Computed density of states near the Fermi level and net spin moment per atom of films that contain ruthenium

The data cover 10 films that contain ruthenium. Their density of states near the Fermi level and net spin moment per atom were computed in VASP at the r2SCAN level. Atomic positions and cells were relaxed beforehand with PBEsol.

| crystal | crystal structure | film | DOS within 0.2 eV of the Fermi level (states/eV per atom) | net moment per atom (μB) |
|---|---|---|---|---|
| Co2Ru(100) | C2/m | 9.0 Å | 1.166 | 1.34 |
| Co3IrRu2(100) | – | 9 Å, Ir at the surface | 1.053 | 1.10 |
| CoNiRu(010) | Pmm2 | 5.3 Å | 1.374 | 1.16 |
| Co3Ru(0001) | P6_3/mmc | 8.0 Å | 0.894 | 1.54 |
| Co3IrRu(110) | I4mm | 5.5 Å | 1.031 | 1.28 |
| FeRu2Sn(110) | Heusler | 6.5 Å | 0.819 | 1.10 |
| FeRu2(0001) | – | 13 Å, Fe at the surface | 1.273 | 0.96 |
| Al4CoPtRu2(110) | P4/mmm | 4.2 Å | 0.631 | 0.18 |
| Co5Ru(100) | C2/m | 18.3 Å | 0.776 | 1.65 |
| CoRu3(001) | C2/m | 13.7 Å | 1.062 | 0.49 |

Co5Ru(100) has the largest net spin moment per atom, with 1.65 μB. Al4CoPtRu2(110) has the smallest, with 0.18 μB. The net spin moment per atom and the density of states near the Fermi level show no clear relation in this table.